Crystals of space group P-4m2: shear modulus, bulk modulus, static permittivity and Poisson's ratio from calculation

For 6 crystals of space group P-4m2, the shear modulus, bulk modulus, static permittivity and Poisson's ratio were calculated with r2SCAN in the unnamed code, and the table gathers the results.

```json
[
  {"crystal": "Ga2AsP", "shear modulus (GPa)": 52.62, "bulk modulus (GPa)": 80, "static relative permittivity": 12.36, "Poisson's ratio": 0.23},
  {"crystal": "GaAlP2", "shear modulus (GPa)": 54.38, "bulk modulus (GPa)": 89, "static relative permittivity": 10.46, "Poisson's ratio": 0.25},
  {"crystal": "Zn2TeSe", "shear modulus (GPa)": 27.24, "bulk modulus (GPa)": 56, "static relative permittivity": 10.22, "Poisson's ratio": 0.29},
  {"crystal": "InAlN2", "shear modulus (GPa)": 84.84, "bulk modulus (GPa)": 173, "static relative permittivity": 10.13, "Poisson's ratio": 0.29},
  {"crystal": "Al2AsP", "shear modulus (GPa)": 48.28, "bulk modulus (GPa)": 83, "static relative permittivity": 9.85, "Poisson's ratio": 0.26},
  {"crystal": "Zn2SeS", "shear modulus (GPa)": 32.68, "bulk modulus (GPa)": 71, "static relative permittivity": 9.04, "Poisson's ratio": 0.30}
]
```

At the top stands Ga2AsP, whose static permittivity of 12.36 is the highest in the table. At the other end lies Zn2SeS, at 9.04. Sorting the table by static permittivity reveals a broad trend: crystals with a higher static permittivity mostly have a lower Poisson's ratio. One pair that goes against it is Zn2TeSe and Al2AsP. Although Zn2TeSe has the higher static permittivity, 10.22 compared with 9.85, its Poisson's ratio of 0.29 is higher than the 0.26 of Al2AsP. The 3 crystals that contain phosphorus have a mean static permittivity of 10.89, against 9.80 for the rest.